# Minimum direct gap and effective electron mass of crystals that contain oxygen

For 15 crystals that contain oxygen, the minimum direct gap and effective electron mass were calculated with PBEsol+D3, using SIESTA, and the results are collected in the following table. Before the present calculations, all structures were relaxed with PBE.

| crystal | structure | minimum direct gap (eV) | electron mass (mₑ) |
|---|---|---|---|
| SnO2 | Pa-3 | 0.49 | 0.094 |
| MgIn4CdO8 | F-43m | 1.26 | 0.179 |
| MgGa4CdO8 | F-43m | 2.09 | 0.222 |
| Mg2ZnCdO4 | P3m1 | 0.72 | 0.231 |
| BaSrIn2O5 | Cc | 1.00 | 0.259 |
| MgZnGeO4 | I2_12_12_1 | 2.40 | 0.295 |
| Mg4Zn3O7 | R3m | 2.26 | 0.296 |
| Mg3CdO4 | P3m1 | 1.09 | 0.300 |
| MgAl4CdO8 | F-43m | 3.43 | 0.333 |
| LiBiO3 | R-3c | 0.46 | 0.433 |
| BaCO3 | Pnma | 4.27 | 0.548 |
| SrCO3 | Pnma | 4.52 | 0.593 |
| Si3Ge2O10 | C2 | 4.57 | 0.916 |
| CaCO3 | Pnma | 4.58 | 1.323 |
| MgCO3 | Pnma | 4.42 | 1.786 |

MgCO3 shows the largest effective electron mass in the table (1.786 mₑ), while the smallest belongs to SnO2 (0.094 mₑ). A tendency can be seen in the table: a larger minimum direct gap mostly comes with a larger effective electron mass. An exception is MgGa4CdO8. Its minimum direct gap of 2.09 eV exceeds the 0.46 eV of LiBiO3, but its effective electron mass, 0.222 mₑ, is smaller than that of LiBiO3, 0.433 mₑ. With minimum direct gap values of 4.52 eV and 4.58 eV, SrCO3 and CaCO3 are close in this respect. Their effective electron masses, 0.593 mₑ and 1.323 mₑ, are not. A mean effective electron mass of 1.062 mₑ is found for the 4 crystals that contain carbon, compared with 0.323 mₑ for the rest.